Here we look at 16 point defects in crystals that contain hafnium. For each one, the table gives the change in volume per atom and distance to the site's neighbours as calculated with PET-OMAD-S using UPET.

| crystal | crystal structure | defect | change in volume (%) | mean distance to neighbours (Å) |
|---|---|---|---|---|
| Hf3Ti2MoN6 | Pm | 8.33% Cl | 4.85 | 2.48 |
| Hf5Al2C3 | R-3m | Cd-doped, cell of 30 atoms | 0.70 | 3.15 |
| MgHfP2 | R-3m | Se-doped, cell of 28 atoms | 0.66 | 2.75 |
| Hf3TiC2N2 | R3m | 16.7% Zr | 0.45 | 2.28 |
| HfNbCN | R3m | 14.3% O | 0.31 | 2.34 |
| ZrHfAl6 | I4mm | 20% Sc | 0.17 | 2.88 |
| Hf2NiPtGe2 | R3m | Ga-doped, cell of 24 atoms | 0.17 | 2.59 |
| ZrHf3C2N2 | Pmm2 | 12.5% O | 0.15 | 2.36 |
| CaHfAs2 | R-3m | Zr-doped, −0.5% biaxial strain in the (0001) plane, cell of 28 atoms | 0.10 | 2.72 |
| Hf2VC3 | P2/m | 12.5% Sc | -0.16 | 2.32 |
| Zr4HfN4 | I4/m | Ta-doped, cell of 36 atoms | -0.73 | 2.22 |
| Hf2SiAs3 | P-4m2 | P-doped, cell of 24 atoms | -1.02 | 2.64 |
| ZrHfN2 | R-3m | Mo-doped, cell of 28 atoms | -1.05 | 2.29 |
| HfSiSn2O8 | Cmm2 | Al-doped, cell of 48 atoms | -1.47 | 1.97 |
| Hf4NbN5 | R-3m | 25% Ta | -1.80 | 2.21 |
| Hf2InC | P6_3/mmc | 25% Ta | -3.15 | 2.19 |

Looking down the column, Hf3Ti2MoN6 with 8.33% Cl has the largest change in volume per atom in the table (4.85 %), while Hf2InC with 25% Ta has the smallest (-3.15 %). Next, compare distance to the site's neighbours and change in volume per atom. In this table, a larger distance to the site's neighbours usually goes along with a larger change in volume per atom. Not every pair follows it. Compare P-doped Hf2SiAs3 and Hf3TiC2N2 with 16.7% Zr: the distance to the site's neighbours of P-doped Hf2SiAs3 is 2.64 Å, that of Hf3TiC2N2 with 16.7% Zr is 2.28 Å, but for the change in volume per atom we find -1.02 % for P-doped Hf2SiAs3 and 0.45 % for Hf3TiC2N2 with 16.7% Zr, so the change in volume per atom of P-doped Hf2SiAs3 is smaller.